**Results for crystals of space group Pm: shear modulus and volume per atom**

Using SevenNet 0.13.0 at the SevenNet-0 level, we calculated the shear modulus and volume per atom of 13 crystals of space group Pm. The results are tabulated below.

```
crystal	shear modulus (GPa)	volume per atom (Å³)
Co3PdSiGe	44.40	12.2
Co5Ni3Si3Ge5	44.75	12.7
Zn3Ni4Si3	36.84	12.9
Zn2CdCuO4	25.45	13.3
NiPdRu2Si4	53.22	13.6
TiNb2Al5Co4	46.00	14.0
AlW2Mo3	20.75	15.9
InBSbAs	9.44	22.9
AlGa3SbAs3	22.83	25.1
BaCaLiMgZn2	6.90	26.5
SiGeSn2	14.71	28.8
AlInBiAs	12.53	31.0
Sc2BiSbTe4Se2	7.04	33.6
```

The volume per atom ranges from 12.2 Å³ for Co3PdSiGe to 33.6 Å³ for Sc2BiSbTe4Se2. On the whole, the shear modulus tends to fall as the volume per atom rises. Compare NiPdRu2Si4 with Co3PdSiGe: the former has the larger volume per atom, at 13.6 Å³ against 12.2 Å³, but its shear modulus of 53.22 GPa is higher than the 44.40 GPa of Co3PdSiGe.

Some of the crystals considered here exist only on paper, and the calculations do not show which of them can be made.